Films that contain oxygen: band gap, ionisation energy and electron affinity

For 9 films that contain oxygen, the band gap, ionisation energy and electron affinity were calculated with vdW-DF-C09, using SIESTA 5.4.2, and the results are collected in the following table. The calculations use structures that had previously been relaxed with PBE.

| crystal | crystal structure | film | band gap (eV) | ionisation energy (eV) | electron affinity (eV) |
|---|---|---|---|---|---|
| NaLuO2(001) | I4_1/amd | 10.1 Å | 3.1 | 4.2 | 1.10 |
| CrAuO2(11-20) | R-3m | 9.1 Å | 0.2 | 4.4 | 4.25 |
| SiGeO4(001) | P2/c | 7.0 Å | 2.6 | 7.2 | 4.62 |
| TiWO5(100) | Pmn2_1 | 5.7 Å | 1.8 | 6.9 | 5.14 |
| ScInO3(100) | C2/m | 17.5 Å | 1.9 | 6.1 | 4.16 |
| TaNO(001) | P2_1/c | 7.7 Å | 1.8 | 6.7 | 4.92 |
| LaTaO4(010) | Cmc2_1 | 22.5 Å | 3.2 | 6.0 | 2.87 |
| Cu2O(111) | Pn-3m | 7.5 Å | 0.6 | 5.0 | 4.37 |
| ZrTiO4(001) | P2_1 | 5.1 Å | 2.6 | 4.4 | 1.76 |

The electron affinity is largest for TiWO5(100), at 5.14 eV, and smallest for NaLuO2(001), at 1.10 eV. A tendency can be seen in the table: a higher ionisation energy mostly comes with a larger electron affinity. An exception is ScInO3(100). Its ionisation energy of 6.1 eV exceeds the 5.0 eV of Cu2O(111), but its electron affinity, 4.16 eV, is smaller than that of Cu2O(111), 4.37 eV.